### Crystals that contain titanium: degree of spin polarisation near the Fermi level, density of states near the Fermi level and maximum atomic spin moment

We calculated the degree of spin polarisation near the Fermi level, density of states near the Fermi level and maximum atomic spin moment of 7 crystals that contain titanium with LDA, using GPAW 26.7.0, and the results are listed below. The crystal structures had been relaxed with r2SCAN before these calculations. The mean atomic mass in the table is not a calculated result. It follows directly from the formula.

```json
[
  {"crystal": "Ti4CrN5", "structure": "I4/m", "degree of spin polarisation (%)": 14.65, "DOS within 0.2 eV of the Fermi level (states/eV per atom)": 0.54, "max. spin moment of an atom (μB)": 1.72, "mean atomic mass (u)": 31.3},
  {"crystal": "HfTiF6", "structure": "Fm-3m", "degree of spin polarisation (%)": 99.98, "DOS within 0.2 eV of the Fermi level (states/eV per atom)": 0.70, "max. spin moment of an atom (μB)": 1.38, "mean atomic mass (u)": 42.5},
  {"crystal": "TiTaO4", "structure": "I-4m2", "degree of spin polarisation (%)": 83.07, "DOS within 0.2 eV of the Fermi level (states/eV per atom)": 0.74, "max. spin moment of an atom (μB)": 0.54, "mean atomic mass (u)": 48.8},
  {"crystal": "HfTiCl6", "structure": "Fm-3m", "degree of spin polarisation (%)": 73.63, "DOS within 0.2 eV of the Fermi level (states/eV per atom)": 0.66, "max. spin moment of an atom (μB)": 1.22, "mean atomic mass (u)": 54.9},
  {"crystal": "TiMn2Ga5", "structure": "I4/mmm", "degree of spin polarisation (%)": 6.80, "DOS within 0.2 eV of the Fermi level (states/eV per atom)": 0.43, "max. spin moment of an atom (μB)": 2.36, "mean atomic mass (u)": 63.3},
  {"crystal": "Cs2TiPCl", "structure": "P-6m2", "degree of spin polarisation (%)": 72.21, "DOS within 0.2 eV of the Fermi level (states/eV per atom)": 0.61, "max. spin moment of an atom (μB)": 1.04, "mean atomic mass (u)": 76.0},
  {"crystal": "HfTiBr6", "structure": "Fm-3m", "degree of spin polarisation (%)": 77.00, "DOS within 0.2 eV of the Fermi level (states/eV per atom)": 0.67, "max. spin moment of an atom (μB)": 1.24, "mean atomic mass (u)": 88.2}
]
```

Crystals with a higher density of states near the Fermi level tend to have a higher degree of spin polarisation near the Fermi level as well, though not in every case. The tendency does not hold for TiTaO4 and HfTiF6. The density of states near the Fermi level of TiTaO4 is 0.74 states/eV per atom and that of HfTiF6 is 0.70 states/eV per atom, but the degree of spin polarisation near the Fermi level of TiTaO4 (83.07 %) is lower than that of HfTiF6 (99.98 %).

HfTiF6 comes out on top in degree of spin polarisation near the Fermi level, at 99.98 %, while TiMn2Ga5 sits at the bottom with 6.80 %. Here the degree of spin polarisation near the Fermi level goes up at some steps and down at others as one element moves down its group: HfTiF6 99.98 %, HfTiCl6 73.63 %, HfTiBr6 77.00 %.